This section reports calculated values of the maximum shift of a host atom and outward shift of the neighbours for 15 point defects in crystals that contain aluminium. All calculations were carried out in VASP 6.6.1 at the PBEsol level.

| crystal | crystal structure | defect | max. shift of a host atom (Å) | mean outward shift of neighbours (Å) |
|---|---|---|---|---|
| Al4Sb2AsP | Cm | P vacancy, cell of 31 atoms | 1.35 | −0.380 |
| AlGa2In2P5 | R3m | P vacancy (site 5 of 5), cell of 29 atoms | 0.74 | −0.151 |
| AlBiO3 | R3c | Al vacancy, cell of 39 atoms | 0.41 | 0.176 |
| AlIn3As2P2 | Pm | Al vacancy, cell of 31 atoms | 0.38 | −0.188 |
| Al2B3N5 | Cm | N vacancy (site 1 of 5), cell of 29 atoms | 0.36 | 0.160 |
| Al2GaInO6 | R3 | Al-on-In antisite, cell of 40 atoms | 0.22 | −0.161 |
| Sc3AlN4 | C2/m | Sc vacancy (site 1 of 2), cell of 31 atoms | 0.20 | 0.136 |
| YAl8Cu4 | I4/mmm | Y-on-Al antisite (14-fold site), cell of 26 atoms | 0.17 | 0.058 |
| Al2Ga4InSb7 | R3m | In-on-Ga antisite (site 4 of 4), cell of 42 atoms | 0.15 | 0.128 |
| AlIn3P4 | P-4m2 | P-on-In antisite (site 1 of 2), cell of 32 atoms | 0.12 | −0.122 |
| Al2Ru | P4/mmm | Ru vacancy, cell of 23 atoms | 0.09 | −0.009 |
| AlGa2N3 | P3m1 | N vacancy (site 4 of 6), cell of 47 atoms | 0.09 | −0.025 |
| GaAlP2 | Pmn2_1 | P-on-Ga antisite, +1.5% biaxial strain in the (001) plane, cell of 32 atoms | 0.07 | 0.038 |
| Al | hcp | Al vacancy, cell of 71 atoms | 0.04 | −0.038 |
| Li2AlAg | F-43m | Al-on-Li antisite (next to 4 Al and 4 Li), cell of 32 atoms | 0.03 | 0.020 |

Among the entries, the P vacancy in Al4Sb2AsP has the largest maximum shift of a host atom, at 1.35 Å, and the Al-on-Li antisite in Li2AlAg has the smallest maximum shift of a host atom, at 0.03 Å. The outward shift of the neighbours and the maximum shift of a host atom do not appear to be related in any systematic way for these crystals.